## Crystals of three elements, computed volume per atom, density and band gap

For 9 crystals of three elements, the volume per atom, density and band gap were calculated in GPAW 26.7.0 with r2SCAN+D3(BJ). The results are tabulated here. The mean atomic mass is not a calculated result. It follows from the formula.

```
crystal,volume per atom (Å³),density (g/cm³),mean atomic mass (u),band gap (eV)
Mg2BrCl3 (P3m1),22.973,2.83,39,5.5
AlB5N6 (P-62m),9.421,2.42,14,4.4
Ga3AlN4 (P3m1),11.295,5.37,37,2.8
MgCdTe2 (P-4m2),33.730,4.82,98,2.1
Ga3As2P (I-4m2),21.788,4.95,65,1.5
Hg2TeSe (P3m1),32.142,7.85,152,0.0
TaInSe4 (P-6m2),23.613,7.17,102,0.0
PtTeS (R3m),21.627,9.08,118,0.0
Nb2WS6 (P-6m2),19.287,5.38,62,0.0
```

PtTeS has the highest density in the table (9.08 g/cm³), and AlB5N6 has the lowest density (2.42 g/cm³). Where the density is higher, the band gap is usually smaller. One case against the trend: for Mg2BrCl3 the density is 2.83 g/cm³ and the band gap is 5.5 eV, for AlB5N6 the density is 2.42 g/cm³ and the band gap is 4.4 eV. The higher density here comes with the larger band gap. Of the listed crystals, 3 contain tellurium. Their mean density is 7.25 g/cm³, against 4.69 g/cm³ for the remainder. For Ga3AlN4 and Nb2WS6 the density agrees closely (5.37 g/cm³, 5.38 g/cm³), while the band gap differs clearly (2.8 eV, 0.0 eV).